Computed minimum direct gaps for crystals that contain aluminium

This table covers 17 crystals that contain aluminium. Its columns give the minimum direct gaps, computed with HSE06@PBE using GPAW 26.7.0. All structures had already been relaxed with LDA. The values here were calculated on those structures. Keep in mind that the mean atomic mass is not computed. It is fixed by the formula.

| crystal | structure | minimum direct gap (eV) | mean atomic mass (u) |
|---|---|---|---|
| Al2O3 | R-3c | 8.3 | 20 |
| AlN | Pa-3 | 3.7 | 20 |
| AlAgH2CO5 | Imma | 4.7 | 23 |
| GaAlN2 | P-4m2 | 4.4 | 31 |
| ZnAlBS4 | I-4 | 4.0 | 33 |
| AlInO3 | C2/m | 4.0 | 38 |
| Sr2NbAlO6 | P4/mmm | 3.1 | 39 |
| AlGa4InN6 | Cm | 2.9 | 42 |
| LaAlO3 | cubic perovskite | 5.4 | 43 |
| LaLuAl2O6 | I-42m | 5.6 | 46 |
| AlAs | zinc blende | 2.9 | 51 |
| Ta3Al3N8 | P-6 | 3.1 | 53 |
| GaAlAs2 | Pmc2_1 | 1.9 | 62 |
| AlInAsP | R3m | 1.6 | 62 |
| Al2SbAs | R3m | 1.2 | 63 |
| NbAlPb2O6 | P4/mmm | 2.3 | 63 |
| Al2Te3 | Cc | 2.1 | 87 |

Put the minimum direct gap next to the mean atomic mass. Where the minimum direct gap is larger, the mean atomic mass is mostly lower. LaLuAl2O6 and AlN break the pattern. The minimum direct gap of LaLuAl2O6 is larger: 5.6 eV against 3.7 eV. But its mean atomic mass is higher: 46 u against 20 u. Here is another exception. LaAlO3 has the larger minimum direct gap, 5.4 eV against 4.0 eV for ZnAlBS4. Still, its mean atomic mass is higher: 43 u against 33 u. In the table, Al2O3 has the largest minimum direct gap. That value is 8.3 eV. At the other end sits Al2SbAs, with 1.2 eV. Now split the table. 4 crystals contain arsenic. Their mean minimum direct gap is 1.9 eV. The others average 4.1 eV.

One caveat: these calculations say nothing about whether each crystal can be made. Some are only known on paper.